## A comparison of point defects in crystals that contain arsenic by density of states near the Fermi level and defect formation energy

For this report I calculated the density of states near the Fermi level and defect formation energy of 12 point defects in crystals that contain arsenic with PBEsol, using VASP, and the results are collected in the table.

| crystal | crystal structure | defect | DOS within 0.4 eV of the Fermi level (states/eV per atom) | defect formation energy (eV) |
|---|---|---|---|---|
| BaTi2As2O | P4/mmm | Ti interstitial, cell of 25 atoms | 0.690 | 1.62 |
| InBiSbAs | R3m | As-on-Bi antisite, cell of 28 atoms | 0.544 | 0.01 |
| Sr2Sc2As2C | P-6m2 | C vacancy, cell of 27 atoms | 0.500 | -0.45 |
| NbMoAs2 | P-3m1 | As-on-Nb antisite (site 2 of 2), cell of 32 atoms | 0.484 | 3.58 |
| LiMnAs | P4/nmm | Li vacancy, cell of 23 atoms | 0.259 | 1.34 |
| KMnAs | P4/nmm | K vacancy, cell of 23 atoms | 0.252 | 1.04 |
| CaAlAs | P3m1 | As vacancy, cell of 26 atoms | 0.235 | 2.30 |
| AlGa2AsN2 | P3m1 | Al-on-Ga antisite (4-fold site), cell of 24 atoms | 0.174 | -0.71 |
| Ga2InSbAs2 | P3m1 | In-on-As antisite (next to 1 Ga and 3 In), cell of 24 atoms | 0.169 | 1.86 |
| BeGeAsP | R3m | As vacancy, cell of 27 atoms | 0.137 | 1.86 |
| In2AsN | P-4m2 | As interstitial, cell of 33 atoms | 0.112 | 0.82 |
| Ga3Bi2As | Imm2 | Bi-on-Ga antisite (next to 2 As and 2 Bi), cell of 30 atoms | 0.108 | 0.96 |

At the top of the range for density of states near the Fermi level is the Ti interstitial in BaTi2As2O with 0.690 states/eV per atom, and at the bottom is the Bi-on-Ga antisite in Ga3Bi2As with 0.108 states/eV per atom. I also checked whether the density of states near the Fermi level depends on the defect formation energy, but the values in the table show no clear link. If I only take the 3 crystals that contain gallium, the mean density of states near the Fermi level is 0.150 states/eV per atom. The other crystals give a mean of 0.357 states/eV per atom. The defect energies are for neutral defects, with atoms taken from or added to the pure elements.